We calculated Poisson's ratio and shear modulus for 14 crystals that contain palladium. The method was PET-OMat-S and the program was UPET. The results are collected in the table below.

```json
[
  {"crystal": "FeNiPd2", "structure": "P2/m", "Poisson's ratio": 0.200, "shear modulus (GPa)": 91},
  {"crystal": "FeCoPd2", "structure": "Cmmm", "Poisson's ratio": 0.258, "shear modulus (GPa)": 75},
  {"crystal": "YAl3NiPd", "structure": "P6_3/mmc", "Poisson's ratio": 0.260, "shear modulus (GPa)": 63},
  {"crystal": "Co9Pd", "structure": "Amm2", "Poisson's ratio": 0.272, "shear modulus (GPa)": 85},
  {"crystal": "CoNiPd2", "structure": "P2/m", "Poisson's ratio": 0.305, "shear modulus (GPa)": 74},
  {"crystal": "SrPdPt", "structure": "Imma", "Poisson's ratio": 0.320, "shear modulus (GPa)": 39},
  {"crystal": "CoAgPdPt", "structure": "Pmmm", "Poisson's ratio": 0.334, "shear modulus (GPa)": 55},
  {"crystal": "NiPdGe2", "structure": "Pmn2_1", "Poisson's ratio": 0.342, "shear modulus (GPa)": 43},
  {"crystal": "Ni2Pd", "structure": "C2/c", "Poisson's ratio": 0.344, "shear modulus (GPa)": 66},
  {"crystal": "Li2Pd7Pt7", "structure": "Cm", "Poisson's ratio": 0.347, "shear modulus (GPa)": 58},
  {"crystal": "KPdF3", "structure": "cubic perovskite", "Poisson's ratio": 0.357, "shear modulus (GPa)": 22},
  {"crystal": "Pd2SiGe", "structure": "P4mm", "Poisson's ratio": 0.364, "shear modulus (GPa)": 40},
  {"crystal": "CoPd5Si2Ge", "structure": "Amm2", "Poisson's ratio": 0.368, "shear modulus (GPa)": 46},
  {"crystal": "CuAuPd4Sn2", "structure": "Pmmm", "Poisson's ratio": 0.372, "shear modulus (GPa)": 36}
]
```

Compare the columns for shear modulus and Poisson's ratio. Where the shear modulus is higher, the Poisson's ratio is mostly lower. Li2Pd7Pt7 and SrPdPt go against this tendency. Li2Pd7Pt7 has the higher shear modulus of the two (58 GPa and 39 GPa), but its Poisson's ratio of 0.347 is higher than that of SrPdPt, which is 0.320. The 3 crystals that contain germanium have a mean Poisson's ratio of 0.358. For the rest, the mean is 0.306. The highest Poisson's ratio in this set belongs to CuAuPd4Sn2, and the lowest Poisson's ratio belongs to FeNiPd2. Their values are 0.372 and 0.200.